Table of distance to the site's neighbours and density of states near the Fermi level for point defects in crystals that contain nickel

For 17 point defects in crystals that contain nickel, the distance to the site's neighbours and density of states near the Fermi level were calculated with r2SCAN, using the unnamed code. The results are given in the table below.

| crystal | crystal structure | defect | mean distance to neighbours (Å) | DOS within 0.4 eV of the Fermi level (states/eV per atom) |
|---|---|---|---|---|
| LaNiO3 | R-3c | Y-doped, cell of 40 atoms | 2.529 | 0.12 |
| Al3NiCu | P3m1 | Fe-doped, cell of 45 atoms | 2.523 | 0.20 |
| NiPdGe | P4/nmm | 12.5% Fe | 2.601 | 0.34 |
| NiSi | P2_13 | 6.25% Sn | 2.552 | 0.34 |
| InNi3Sn2 | P6/mmm | Mg-doped, cell of 36 atoms | 2.646 | 0.41 |
| SrNi4O8 | R-3m | 6.25% Co | 1.893 | 0.44 |
| In2Ni3Se2 | R-3m | S-doped, cell of 28 atoms | 2.142 | 0.47 |
| InNi | CsCl type | Zn-doped, cell of 32 atoms | 2.619 | 0.47 |
| NiCu3 | Fm-3m | Fe-doped, cell of 32 atoms | 2.460 | 0.49 |
| Ni3Cu3Sn2 | Pm | 12.5% Cd | 2.682 | 0.50 |
| CoNi2S4 | spinel | Al-doped, cell of 28 atoms | 2.244 | 0.53 |
| Co2NiS4 | spinel | Sn-doped, cell of 28 atoms | 2.498 | 0.57 |
| LaNi2P2 | I4/mmm | 25% S | 2.467 | 0.65 |
| CoNiB | Ima2 | 25% Mn | 2.494 | 0.66 |
| Sr2Ni2SiGe | Pmm2 | Al-doped, cell of 24 atoms | 2.406 | 0.76 |
| KNi2Se2 | I4/mmm | Mg-doped, cell of 25 atoms | 2.534 | 0.92 |
| ThNi2 | cubic Laves | Au-doped, cell of 24 atoms | 2.649 | 1.02 |

Knowing the distance to the site's neighbours of a crystal in this table gives no clear indication of its density of states near the Fermi level. The largest distance to the site's neighbours in the table belongs to Ni3Cu3Sn2 with 12.5% Cd, at 2.682 Å, and the smallest to SrNi4O8 with 6.25% Co, at 1.893 Å.